The table below lists the Fermi velocity and mean nearest-neighbour distance of 6 crystals of space group P3m1 that contain tin, which I calculated with r2SCAN in VASP 6.6.1. The mean atomic mass was not a result of the calculations but followed from the formula.

```
crystal	mean atomic mass (u)	mean Fermi velocity (×10⁵ m/s)	mean nearest-neighbour distance (Å)
GeSnPb2	151.44	4.13	2.8058
AgSn	113.29	11.61	2.9660
CoCuAuSn	109.54	3.81	2.5097
CuAg2Sn	99.50	9.76	2.7404
GaSnPbH	99.16	6.35	2.1606
V2GeSn	73.31	3.67	2.5300
```

Of all the crystals in the table, AgSn came out with the largest mean nearest-neighbour distance, 2.9660 Å, while GaSnPbH came out with the smallest mean nearest-neighbour distance, 2.1606 Å. Crystals with a higher mean atomic mass mostly had a larger mean nearest-neighbour distance as well.

GeSnPb2 and AgSn did not fit this. The mean atomic mass of GeSnPb2 was higher (151.44 u against 113.29 u), but its mean nearest-neighbour distance was smaller, 2.8058 Å against 2.9660 Å. A close pair in mean atomic mass was CuAg2Sn and GaSnPbH, at 99.50 u and 99.16 u. Their mean nearest-neighbour distance was not close at all: 2.7404 Å and 2.1606 Å.